Density, electronic permittivity, minimum direct gap and minimum optical phonon frequency for a set of crystals that contain oxygen

The density, electronic permittivity, minimum direct gap and minimum optical phonon frequency of 9 crystals that contain oxygen were calculated with PBEsol in the unnamed plane-wave code, and the results are collected in the following table.

| crystal | structure | density (g/cm³) | electronic relative permittivity | minimum direct gap (eV) | min. optical phonon at Γ (cm⁻¹) |
|---|---|---|---|---|---|
| CO2 | I-42d | 3.21 | 3.2 | 8.1 | 344.6 |
| Al4CN2O | I-42m | 3.14 | 5.1 | 2.4 | 298.7 |
| LaYV2O8 | I-4 | 5.11 | 5.0 | 2.9 | 114.8 |
| GeO2 | P3_121 | 4.25 | 3.2 | 3.4 | 114.1 |
| NbAlO4 | P-1 | 4.22 | 4.5 | 2.9 | 81.3 |
| TeO2 | P2_12_12_1 | 5.83 | 5.4 | 3.0 | 56.4 |
| La4TeSO4 | Cmmm | 6.32 | 6.4 | 2.4 | 48.1 |
| BaZr2SnO6 | I-42m | 6.29 | 6.2 | 2.6 | -114.5 |
| BaZr2GeO6 | Pmm2 | 5.67 | 5.2 | 3.3 | -157.0 |

A higher density is, for most entries, accompanied by a higher electronic permittivity. One exception concerns GeO2 and Al4CN2O. The density is higher for GeO2 (4.25 g/cm³) than for Al4CN2O (3.14 g/cm³), whereas the electronic permittivity is lower for GeO2 (3.2) than for Al4CN2O (5.1). GeO2 and NbAlO4 have nearly the same density (4.25 g/cm³ and 4.22 g/cm³) but clearly different electronic permittivities (3.2 and 4.5). The table reports imaginary phonon frequencies with a negative sign. Their presence indicates that the structure as given is not a stable one.